## Films that contain palladium: surface energy and mean nearest-neighbour distance

This table contains 8 films that contain palladium with their surface energy and mean nearest-neighbour distance, calculated with PBE in CP2K.

| crystal | crystal structure | film | surface energy (J/m²) | mean nearest-neighbour distance (Å) |
|---|---|---|---|---|
| Pd2Ir(010) | Cmmm | 11.6 Å | 2.44 | 2.707 |
| Cu2Pd5(100) | C2/m | 10.9 Å | 1.53 | 2.637 |
| PdPtGe2(010) | Pmn2_1 | 5.8 Å | 1.27 | 2.533 |
| PdPtSi(100) | I-4m2 | 6.1 Å | 1.24 | 2.435 |
| TiPdSi2(100) | Pmn2_1 | 5.9 Å | 1.18 | 2.508 |
| ZnAl4Pd(100) | I422 | 12.4 Å | 1.04 | 2.568 |
| AlNiPdBi(100) | Pmn2_1 | 12.5 Å | 0.94 | 2.549 |
| PdTe2(001) | Pa-3 | 10.0 Å | 0.31 | 2.755 |

The largest value of mean nearest-neighbour distance belongs to PdTe2(001) (2.755 Å), the smallest to PdPtSi(100) (2.435 Å). No clear dependence of surface energy on mean nearest-neighbour distance is apparent in these data.